# Computed volume per atom and maximum atomic spin moment for a set of crystals of space group Cmmm

For 15 crystals of space group Cmmm, the volume per atom and maximum atomic spin moment were determined by calculation. The method was PBE+U and the code was VASP. Values of the mean atomic mass are derived from the formula rather than from the calculations.

| crystal | volume per atom (Å³) | max. spin moment of an atom (μB) | mean atomic mass (u) |
|---|---|---|---|
| Li5FeF8 | 10.43 | 4.4 | 17 |
| V3O7F | 10.59 | 0.0 | 26 |
| K2MgFeF6 | 14.01 | 3.8 | 27 |
| LiFe5F12 | 12.19 | 4.2 | 29 |
| Ca4ZrCr3O12 | 11.95 | 2.1 | 30 |
| Ca2Ni2CuO5 | 12.32 | 1.8 | 34 |
| V2PtO6 | 24.41 | 0.0 | 44 |
| Cr2FePtO6 | 11.14 | 4.3 | 45 |
| NaLa4CoO8 | 13.94 | 1.8 | 55 |
| Cs4Ni3HgF12 | 16.50 | 1.9 | 57 |
| FePtSn2O6 | 12.68 | 3.8 | 58 |
| NaGd4FeO8 | 13.22 | 6.9 | 60 |
| Gd5Re2C7 | 14.80 | 6.9 | 89 |
| EuCoSn3 | 25.33 | 6.7 | 113 |
| Eu2In16NiPt6 | 22.70 | 6.7 | 135 |

In broad terms, the volume per atom tends to be larger where the mean atomic mass is higher. Cr2FePtO6 and K2MgFeF6 run counter to this tendency. The mean atomic mass of Cr2FePtO6 (45 u) exceeds that of K2MgFeF6 (27 u), whereas the volume per atom of Cr2FePtO6 (11.14 Å³) is smaller than that of K2MgFeF6 (14.01 Å³). Values of the volume per atom range from 10.43 Å³ for Li5FeF8 to 25.33 Å³ for EuCoSn3.